Below are calculated values of mean nearest-neighbour distance and surface energy for 13 films that contain palladium. The calculations used PET-MAD-S 1.6 in UPET.

| crystal | crystal structure | film | mean nearest-neighbour distance (Å) | surface energy (J/m²) |
|---|---|---|---|---|
| Cu5Pd(100) | C2/m | 12.7 Å | 2.530 | 1.66 |
| Pd4Se(001) | P-42_1c | 5.6 Å | 2.396 | 1.20 |
| TaPd8(100) | I4/mmm | 8.2 Å | 2.689 | 1.90 |
| PdSn(010) | Pnma | 4.0 Å | 2.658 | 0.91 |
| PdWSi(010) | Pnma | 5.5 Å | 2.405 | 2.12 |
| PdRuSiGe(100) | P2_1 | 14.4 Å | 2.464 | 1.52 |
| PdSi(001) | Pnma | 12.3 Å | 2.432 | 1.62 |
| AuPdSn2(11-20) | P-3m1 | 4.2 Å | 2.678 | 0.70 |
| NbPd3(100) | I4/mmm | 7.8 Å | 2.661 | 2.14 |
| Pd2As(10-10) | P-62m | 11.6 Å | 2.478 | 0.96 |
| HfPdSi(001) | Pnma | 11.3 Å | 2.548 | 2.54 |
| CoPdSeO(11-20) | R3m | 7.9 Å | 2.009 | 0.63 |
| TiAlPdAs(100) | Pmn2_1 | 5.4 Å | 2.464 | 1.27 |

Of all entries, TaPd8(100) shows the largest mean nearest-neighbour distance (2.689 Å). The smallest mean nearest-neighbour distance belongs to CoPdSeO(11-20) (2.009 Å). Knowing the mean nearest-neighbour distance of a crystal in this table says little about its surface energy.